Calculated Young's modulus and maximum zone-centre phonon frequency without LO shift across crystals of space group Pm

Covered here: 15 crystals of space group Pm, each with its Young's modulus and maximum zone-centre phonon frequency without LO shift as calculated by SevenNet-0 in SevenNet.

```
crystal,Young's modulus (GPa),"max. phonon at Γ, no LO shift (cm⁻¹)"
Ga2In2SbP3,53.9,322.6
Ni8Si7Ge,103.2,360.0
Ta3AgW4,110.2,198.1
Mg3Zn2CdTe6,31.6,261.8
NiAg2Sn,29.2,200.3
Zr2TiNbSi4,161.8,360.1
Zn3Ni4Si3,101.4,386.5
Al3CoNi3Pt,141.1,330.4
CoPdSi,119.0,394.1
CaZn2CdO4,59.4,513.5
GaIn2BAs4,51.9,545.0
Pd3IrSi3Ge,67.4,329.1
V2W2Si5Ge3,181.4,316.9
Ni2PdPtGe4,76.0,242.1
CoPt3Si3Ge,91.6,355.1
```

No clear relation between Young's modulus and maximum zone-centre phonon frequency without LO shift appears in this table. V2W2Si5Ge3 has the highest Young's modulus in the table, at 181.4 GPa, and NiAg2Sn the lowest, at 29.2 GPa. Splitting the table, the 7 crystals that contain silicon average 118.0 GPa in Young's modulus, while the others average 69.2 GPa.